# Calculated density, volume per atom, effective hole mass and band gap for crystals of space group R3m

Below are 9 crystals of space group R3m. Their density, volume per atom, effective hole mass and band gap come from PBE+D3(BJ) calculations carried out in the unnamed plane-wave code.

```
crystal    density (g/cm³)  volume per atom (Å³)  hole mass (mₑ)  band gap (eV)
Bi2TeSeS               7.5                29.001           0.256          0.811
ScBiTe2Se              6.8                28.779           0.151          0.321
Sb2Te2S                6.2                28.478           0.181          0.451
GaInSe2                5.3                26.709           0.125          0.341
YAgI2F2                5.1                26.701           0.682          0.987
InBiSe3                7.0                26.609           0.396          0.651
LiYI2F2                4.3                25.122           0.759          1.512
WSeS                   8.8                18.502           0.707          0.833
TaSbC2                 7.5                18.110           0.550          0.745
```

Comparing any two crystals, the one with the larger effective hole mass usually has the larger band gap too. ScBiTe2Se and GaInSe2 go against this tendency: ScBiTe2Se has the larger effective hole mass (0.151 mₑ against 0.125 mₑ), yet its band gap, 0.321 eV, is smaller than that of GaInSe2, 0.341 eV. LiYI2F2 has the largest band gap in the table, 1.512 eV, and ScBiTe2Se the smallest, 0.321 eV. The 5 crystals that contain selenium have a mean band gap of 0.591 eV, the others one of 0.924 eV.